This memo collects calculated volume per atom, formation energy and density of states near the Fermi level for 7 crystals of space group P-6m2. The calculations were run with PW91 in GPAW 26.7.0. As a rule, PW91 produces slightly larger volumes than measured, and the densities come out correspondingly low.

```
crystal  volume per atom (Å³)  formation energy (eV/atom)  DOS within 0.2 eV of the Fermi level (states/eV per atom)
ZrHfN2                  11.91                       -1.73                                                       0.27
ZrTiN2                  10.85                       -1.64                                                       0.29
InCuO2                  13.71                       -0.86                                                       0.45
TaPbSe2                 24.86                       -0.68                                                       0.42
TaCdSe2                 23.91                       -0.60                                                       0.60
TiTaCo6                 11.80                       -0.24                                                       1.18
TaNbCo6                 12.02                       -0.22                                                       0.98
```

The volume per atom does not follow the formation energy in any clear way across this set. The mean volume per atom is 18.15 Å³ for the 4 crystals that contain tantalum, and 12.16 Å³ for all the others.